### Crystals of space group R-3m that contain fluorine: formation energy and elastic constant C33

For 9 crystals of space group R-3m that contain fluorine, we calculated the formation energy and elastic constant C33. The calculations used PET-MAD-S 1.6+D3(BJ) and were carried out in UPET.

| crystal | formation energy (eV/atom) | C33 (GPa) |
|---|---|---|
| LiBiF4 | −2.6758 | 46 |
| SrPbI2F2 | −2.4689 | 25 |
| RbLaF4 | −4.0331 | 68 |
| BaZnCl2F2 | −2.3587 | 27 |
| NaSbF4 | −2.5904 | 74 |
| CaPbF4 | −3.4324 | 123 |
| NaBiF4 | −2.7432 | 46 |
| NaYF4 | −4.0001 | 76 |
| CsYF4 | −4.0107 | 103 |

The formation energy is highest for BaZnCl2F2 (−2.3587 eV/atom) and lowest for RbLaF4 (−4.0331 eV/atom). Crystals with a higher formation energy tend to have a lower elastic constant C33. CaPbF4 and RbLaF4 go against this tendency. CaPbF4 has the higher formation energy, −3.4324 eV/atom against −4.0331 eV/atom. Yet its elastic constant C33 is higher, 123 GPa against 68 GPa.